## Lattice parameter a and effective electron mass computed for crystals of space group Fm-3m that contain oxygen

For 17 crystals of space group Fm-3m that contain oxygen, the lattice parameter a and effective electron mass were calculated with r2SCAN in VASP and collected in the table below.

| crystal | a (Å) | electron mass (mₑ) |
|---|---|---|
| NbVAg2O6 | 7.71 | 0.36 |
| KLaTi2O6 | 7.81 | 0.60 |
| Mg2HfTiO6 | 7.85 | 0.32 |
| Sr2GaSbO6 | 7.89 | 0.22 |
| Sr2MgTeO6 | 7.92 | 0.39 |
| MgSn2TeO6 | 7.93 | 0.30 |
| NiWPb2O6 | 7.95 | 2.19 |
| Ca2ScTaO6 | 8.02 | 0.56 |
| Na2NbBiO6 | 8.06 | 0.27 |
| CaSn2PbO6 | 8.11 | 0.26 |
| Mg2ZrHfO6 | 8.12 | 0.30 |
| ScTaPb2O6 | 8.13 | 0.29 |
| Ba2BiPO6 | 8.16 | 0.42 |
| Rb2NbBiO6 | 8.25 | 0.24 |
| ZrHfPb2O6 | 8.28 | 0.29 |
| ZrSn2PbO6 | 8.37 | 0.28 |
| Sr6ZrO8 | 10.16 | 0.53 |

In these data, the lattice parameter a did not follow the effective electron mass in any recognisable way.